# Calculated net spin moment per atom and volume per atom of crystals of four elements

This table collects PBE results for the net spin moment per atom and volume per atom of 11 crystals of four elements. I performed the calculations with VASP 6.6.1.

| crystal | net moment per atom (μB) | volume per atom (Å³) |
|---|---|---|
| CoNiGe6As6 (P2_1) | 0.00 | 19.4 |
| Nb2VRe3Ge3 (Ima2) | 0.00 | 15.6 |
| VCd2Ni5C2 (P4/mbm) | 0.04 | 11.8 |
| Ta3Co2RuSi3 (Pmma) | 0.13 | 14.1 |
| V4Co6Ge6B (P-31m) | 0.17 | 12.8 |
| Zn2CdNiO4 (Cm) | 0.25 | 13.3 |
| Co20W2MoC6 (Fm-3m) | 0.35 | 9.6 |
| TaFePb2O6 (Pmm2) | 0.43 | 13.3 |
| Mn2NiSnO6 (R3) | 0.60 | 10.8 |
| Co2Ni6Pd3Pt (Pmm2) | 0.76 | 12.5 |
| Zn2AlFe20C6 (Fm-3m) | 1.30 | 10.0 |

I observe a tendency for the net spin moment per atom to decrease as the volume per atom increases, with some exceptions. An exception: TaFePb2O6 has a larger volume per atom than VCd2Ni5C2 (13.3 Å³ against 11.8 Å³), yet its net spin moment per atom of 0.43 μB is larger than the 0.04 μB of VCd2Ni5C2. Likewise, the volume per atom of Co2Ni6Pd3Pt (12.5 Å³) is larger than that of Co20W2MoC6 (9.6 Å³), while the net spin moment per atom of Co2Ni6Pd3Pt (0.76 μB) is larger than that of Co20W2MoC6 (0.35 μB). The 3 crystals that contain germanium have a mean volume per atom of 15.9 Å³, against 11.9 Å³ for the rest. The volume per atom ranges from 9.6 Å³ for Co20W2MoC6 to 19.4 Å³ for CoNiGe6As6.